Crystals that contain iodine: density, band gap and volume per atom

In the table below, 9 crystals that contain iodine are listed together with their density, band gap and volume per atom, which were calculated with r2SCAN+D3(BJ) using VASP. Unlike the other columns, the mean atomic mass was not calculated but derived from the formula.

| crystal | density (g/cm³) | band gap (eV) | mean atomic mass (u) | volume per atom (Å³) |
|---|---|---|---|---|
| HgI2 (P4_2/nmc) | 6.1 | 1.5 | 151.46 | 40.9 |
| AuTeI (P2_1/c) | 7.6 | 1.1 | 150.49 | 33.0 |
| LaI2 (I4/mmm) | 6.0 | 0.0 | 130.90 | 36.3 |
| CsI (CsCl type) | 4.5 | 4.6 | 129.91 | 47.6 |
| InI3 (P2_1/c) | 4.7 | 2.6 | 123.88 | 44.0 |
| GaAuIN (R3m) | 8.0 | 0.0 | 101.90 | 21.1 |
| SI2 (rutile) | 4.2 | 1.2 | 95.29 | 38.0 |
| Cu2SeI2 (Pmmm) | 5.0 | 0.0 | 91.97 | 30.4 |
| Zr2P3I3 (Pm) | 5.1 | 0.0 | 82.01 | 26.8 |

Crystals with a larger band gap mostly have a larger volume per atom as well. AuTeI and LaI2 run against this tendency. Although AuTeI has the larger band gap (1.1 eV, compared with 0.0 eV for LaI2), its volume per atom of 33.0 Å³ is smaller than the 36.3 Å³ of LaI2.